### Calculated energy above the bulk, mean nearest-neighbour distance and density of states near the Fermi level of single layers that contain sulfur

Below are the energy above the bulk, mean nearest-neighbour distance and density of states near the Fermi level of 10 single layers that contain sulfur. All values were calculated at the rev-vdW-DF2 level with VASP 6.6.1.

```
crystal    energy above the bulk (J/m²)  mean nearest-neighbour distance (Å)  DOS within 0.2 eV of the Fermi level (states/eV per atom)
Nb2PdS6                            0.39                                2.408                                                       0.17
Sn2TeSe2S                          0.31                                2.709                                                       0.21
TiSeS                              0.38                                2.459                                                       0.24
ZrPtTe2S2                          0.40                                2.548                                                       0.33
CrWSn2S8                           0.79                                2.292                                                       0.42
TiCrS4                             0.42                                2.358                                                       0.31
HfTaTe2S2                          0.40                                2.602                                                       0.56
SnTeS                              0.34                                2.745                                                       0.43
CrBiS2Br2                          0.23                                2.589                                                       0.22
NbW3S8                             0.44                                2.421                                                       0.35
```

The highest energy above the bulk in the table belongs to CrWSn2S8 (0.79 J/m²), and the lowest to CrBiS2Br2 (0.23 J/m²). Crystals with a higher energy above the bulk tend to have a smaller mean nearest-neighbour distance, although the trend is not strict. This does not hold for HfTaTe2S2 and TiSeS. Although the energy above the bulk of HfTaTe2S2 is higher (0.40 J/m² compared with 0.38 J/m²), its mean nearest-neighbour distance is larger (2.602 Å compared with 2.459 Å).